## Calculated transverse speed of sound, elastic constant C12 and elastic constant C11 of crystals of space group R-3m

Below are 13 crystals of space group R-3m with their transverse speed of sound, elastic constant C12 and elastic constant C11, all computed with r2SCAN using the unnamed plane-wave code. Some of these crystals exist only on paper, and calculations of this kind do not show which of them can be made.

```
crystal	transverse speed of sound (km/s)	C12 (GPa)	C11 (GPa)
K4CdAs2	1.744	9.45	28.94
Li5Zr2	2.252	14.34	46.74
Ca3La3CdPb	1.873	17.63	56.27
ScInTe2	2.023	17.64	66.13
BaSrMn2F12	2.501	47.21	97.59
InAgS2	1.840	56.19	129.61
ZrNbSi2	3.293	76.59	211.56
AlGaCu2O4	3.643	88.12	286.23
LiCoO2	4.472	109.17	400.47
LiRhO2	3.023	121.94	274.24
Ti3Co4Rh	2.772	183.58	333.69
NbW4	2.834	194.45	464.36
Ta2Re3	2.856	221.14	525.67
```

Sorting by elastic constant C11 roughly sorts by transverse speed of sound as well, with higher transverse speeds of sound mostly among crystals of higher elastic constant C11. The tendency fails for InAgS2 compared with Li5Zr2. Its elastic constant C11 is higher (129.61 GPa against 46.74 GPa), but its transverse speed of sound is lower (1.840 km/s against 2.252 km/s). Crystals that contain oxygen (3 in the table) average 3.713 km/s in transverse speed of sound, while the others average 2.399 km/s. No crystal in the table exceeds LiCoO2 in transverse speed of sound (4.472 km/s), and none falls below K4CdAs2 (1.744 km/s).